### Computed density and effective hole mass: crystals of space group R3m

For 9 crystals of space group R3m, density and effective hole mass were calculated with PBEsol in VASP and are tabulated below.

| crystal | density (g/cm³) | hole mass (mₑ) |
|---|---|---|
| Al3GaAsP3 | 3.15 | 0.290 |
| Sc2Al2GaN5 | 3.88 | 0.718 |
| Si3Ge4 | 4.14 | 0.121 |
| GaInP2 | 4.51 | 0.161 |
| SiSn | 4.54 | 0.095 |
| Al2Ga3As5 | 4.64 | 0.129 |
| Zn7Se3S4 | 4.75 | 0.365 |
| MgZn3CdTe5 | 5.33 | 0.256 |
| Ge2SiN4 | 5.80 | 0.678 |

The highest density belongs to Ge2SiN4 (5.80 g/cm³), the lowest to Al3GaAsP3 (3.15 g/cm³). Across these crystals, the effective hole mass says little about the density. Mean density: 3.89 g/cm³ for the 3 crystals that contain aluminium, 4.84 g/cm³ for the others.